### Crystals of space group Amm2 that contain nitrogen: band gaps

Using the unnamed code with r2SCAN, we calculated the band gaps of 7 crystals of space group Amm2 that contain nitrogen. The table summarises these values. The crystal structures were not relaxed with the same method. That step had already been done with rVV10. The mean atomic mass follows from the formula and does not depend on the calculations.

| crystal | band gap (eV) | mean atomic mass (u) |
|---|---|---|
| BSbN2 | 0.00 | 40.15 |
| InBN2 | 0.00 | 38.41 |
| B3SbN4 | 0.00 | 26.28 |
| AlB2N3 | 2.95 | 15.10 |
| Al2BN3 | 2.99 | 17.80 |
| AlB3N4 | 3.00 | 14.43 |
| AlBN2 | 3.12 | 16.45 |

The mean band gap is 3.02 eV among the 4 crystals that contain aluminium and 0.00 eV among the rest. There is a general tendency for the band gap to be smaller in crystals whose mean atomic mass is higher. Not every pair follows this. Although Al2BN3 has a higher mean atomic mass than AlB2N3 (17.80 u against 15.10 u), its band gap is larger (2.99 eV against 2.95 eV).